# Crystals of space group Cmcm that contain nitrogen: lattice parameter b and formation energy

Here we compare 6 crystals of space group Cmcm that contain nitrogen. We calculate their lattice parameter b and formation energy with rVV10, using the unnamed code.

```
crystal,b (Å),formation energy (eV/atom)
B3PN2,4.7736,-0.638
B3P2N,5.1780,-0.336
LiC2N3,5.5632,-0.192
AuC2N3,5.8735,0.340
CuC2N3,5.8831,0.241
AgC2N3,5.9456,0.320
```

We find the highest formation energy for AuC2N3, at 0.340 eV/atom, and the lowest formation energy for B3PN2, at -0.638 eV/atom. Where the formation energy is higher, the lattice parameter b tends to be larger too.

The tendency fails for AuC2N3 against CuC2N3: the formation energy of AuC2N3 is higher (0.340 eV/atom versus 0.241 eV/atom), and still its lattice parameter b is smaller (5.8735 Å versus 5.8831 Å). We follow one element down its group in CuC2N3 0.241 eV/atom, AgC2N3 0.320 eV/atom, AuC2N3 0.340 eV/atom. The formation energy rises at every step.